This report covers 11 crystals that contain aluminium. Their volumes per atom were obtained from PET-MAD-S 1.6+D3(BJ) calculations carried out with UPET. The mean atomic mass is included for reference and is simply worked out from the formula of each crystal.

```
crystal      structure  mean atomic mass (u)  volume per atom (Å³)
MgAl2H8          P-3m1                   7.8                  12.1
AlB5PN5             Cm                  15.2                  11.6
Al2GaBN4            Cm                  23.8                   9.3
ScAlO3              R3                  24.0                   9.9
YAlGaN3             Cm                  37.9                  12.7
Al4SbP3           Amm2                  40.3                  22.3
AlGa4P5            R3m                  46.1                  20.0
AlGa2In3N6        P3m1                  49.6                  13.2
AlGaAsP     I2_12_12_1                  50.7                  21.3
Al5Ga3As8           Cm                  59.0                  22.5
AlGa3TlAs5         R3m                  81.5                  23.9
```

There is a tendency in the table: a higher mean atomic mass mostly comes with a larger volume per atom. Compare Al2GaBN4 with MgAl2H8. Although Al2GaBN4 has a higher mean atomic mass (23.8 u versus 7.8 u), its volume per atom is smaller (9.3 Å³ versus 12.1 Å³).

We see the same kind of deviation for AlGa2In3N6 relative to Al4SbP3. Its mean atomic mass is higher (49.6 u, compared with 40.3 u for Al4SbP3), and still its volume per atom is smaller, at 13.2 Å³ as opposed to 22.3 Å³. In the volume per atom column the two ends are AlGa3TlAs5 and Al2GaBN4: AlGa3TlAs5 has the largest volume per atom with 23.9 Å³, and Al2GaBN4 the smallest volume per atom with 9.3 Å³. Averaged over the 3 crystals that contain arsenic, the volume per atom is 22.6 Å³. For the remaining crystals the average is 13.9 Å³.